**Films with (11-20) faces: electron affinity, surface energy, ionisation energy and band gap**

This table holds calculated electron affinity, surface energy, ionisation energy and band gap for 11 films with (11-20) faces. The method is PBE, and the program is SIESTA 5.4.2.

```
crystal         crystal structure   film  electron affinity (eV)  surface energy (J/m²)  ionisation energy (eV)  band gap (eV)
GaInAs2(11-20)                R3m  6.3 Å                   4.395                   0.53                    4.89           0.49
Al2InN3(11-20)               P3m1  6.5 Å                   3.963                   1.63                    5.24           1.28
ScAlN2(11-20)                R-3m  6.1 Å                   2.371                   2.56                    3.68           1.31
BeSe(11-20)              wurtzite  3.7 Å                   2.688                   0.48                    6.49           3.80
GaAuTe2(11-20)                R3m  6.8 Å                   4.518                   0.15                    4.78           0.26
GaCuSeS(11-20)               P3m1  5.9 Å                   4.270                   0.21                    5.09           0.82
InN(11-20)               wurtzite  9.0 Å                   4.866                   1.25                    5.35           0.48
YScInN3(11-20)               P3m1  6.7 Å                   2.633                   1.89                    3.57           0.93
GaInSb2(11-20)                R3m  6.8 Å                   4.279                   0.42                    4.50           0.22
SnGeSiC(11-20)               P3m1  7.4 Å                   4.316                   0.81                    4.49           0.18
BN(11-20)                wurtzite  7.7 Å                   2.667                   2.48                    6.65           3.98
```

The band gap ranges from 0.18 eV for SnGeSiC(11-20) up to 3.98 eV for BN(11-20). Crystals with a larger electron affinity mostly have a smaller band gap. InN(11-20) and SnGeSiC(11-20) go against this. InN(11-20) has the larger electron affinity, 4.866 eV to 4.316 eV, while its band gap of 0.48 eV is larger than the 0.18 eV of SnGeSiC(11-20). Same electron affinity within a small margin, 2.633 eV for YScInN3(11-20) and 2.667 eV for BN(11-20), but a clear gap in band gap: 0.93 eV and 3.98 eV.